Computed density of states near the Fermi level and work function in films with (11-20) faces that contain carbon

Calculations with PBE in CP2K give the density of states near the Fermi level and work function of the 9 films with (11-20) faces that contain carbon listed here. Before these calculations, the structures were relaxed with a different method, PBEsol.

| crystal | crystal structure | film | DOS within 0.2 eV of the Fermi level (states/eV per atom) | work function (eV) |
|---|---|---|---|---|
| TiWC(11-20) | P3m1 | 6.0 Å | 0.87 | 3.634 |
| TaWC(11-20) | P3m1 | 7.7 Å | 0.72 | 3.930 |
| Zr2SnC(11-20) | P6_3/mmc | 8.4 Å | 0.49 | 3.465 |
| Ta2CS(11-20) | R-3m | 14.6 Å | 0.42 | 4.040 |
| TiTaCN(11-20) | R3m | 6.1 Å | 0.41 | 3.853 |
| WSiC2(11-20) | P3m1 | 9.3 Å | 0.35 | 4.572 |
| MoGeC2(11-20) | P3m1 | 8.0 Å | 0.32 | 4.546 |
| TaSi3C4(11-20) | P3m1 | 4.7 Å | 0.12 | 4.399 |
| Si2GeC(11-20) | P3m1 | 3.4 Å | 0.10 | 4.575 |

As a rule, a larger work function goes with a lower density of states near the Fermi level, though the pattern is not strict. WSiC2(11-20) and TaSi3C4(11-20) go against this tendency. The work function of WSiC2(11-20) is larger (4.572 eV against 4.399 eV), while its density of states near the Fermi level is higher: 0.35 states/eV per atom against 0.12 states/eV per atom. A mean work function of 4.515 eV is found for the 3 crystals that contain silicon, against 3.911 eV for all other entries. Among these crystals, the work function is largest for Si2GeC(11-20) and smallest for Zr2SnC(11-20), at 4.575 eV and 3.465 eV respectively.